Here we look at 11 crystals that contain copper. For each one, PBEsol calculations in GPAW gave the volume per atom, minimum optical phonon frequency and maximum zone-centre phonon frequency without LO shift shown in the table.

| crystal | volume per atom (Å³) | min. optical phonon at Γ (cm⁻¹) | max. phonon at Γ, no LO shift (cm⁻¹) |
|---|---|---|---|
| AlCuIr (half-Heusler) | 15.0 | 180.49 | 280.2 |
| Ti3Cu (Cu3Au type) | 15.1 | 149.89 | 275.2 |
| InCuPt (half-Heusler) | 17.3 | 116.70 | 218.0 |
| ZnCuAs (half-Heusler) | 16.4 | 106.80 | 167.4 |
| GaCu2Bi (P-6m2) | 18.0 | 104.57 | 247.0 |
| TiAlCuPt (F-43m) | 14.2 | 98.18 | 287.4 |
| CuAgSn (I4/mmm) | 17.8 | 66.28 | 182.8 |
| MgCuSe2 (P-6m2) | 21.7 | 51.55 | 319.9 |
| CaCu2Te2 (P-3m1) | 23.0 | 28.77 | 193.0 |
| CuAgSe (Cmcm) | 19.2 | 24.35 | 231.5 |
| K3Cu3Sb2 (R-3m) | 27.0 | -26.52 | 253.9 |

The volume per atom ranges from 14.2 Å³ for TiAlCuPt up to 27.0 Å³ for K3Cu3Sb2. Compare the minimum optical phonon frequency and volume per atom columns: a higher minimum optical phonon frequency tends to go with a smaller volume per atom. TiAlCuPt and InCuPt break the rule: InCuPt has a higher minimum optical phonon frequency (116.70 cm⁻¹ against 98.18 cm⁻¹) and still a larger volume per atom (17.3 Å³ against 14.2 Å³). When a phonon frequency in the table is negative, it is really imaginary. The structure is then not stable in the form given.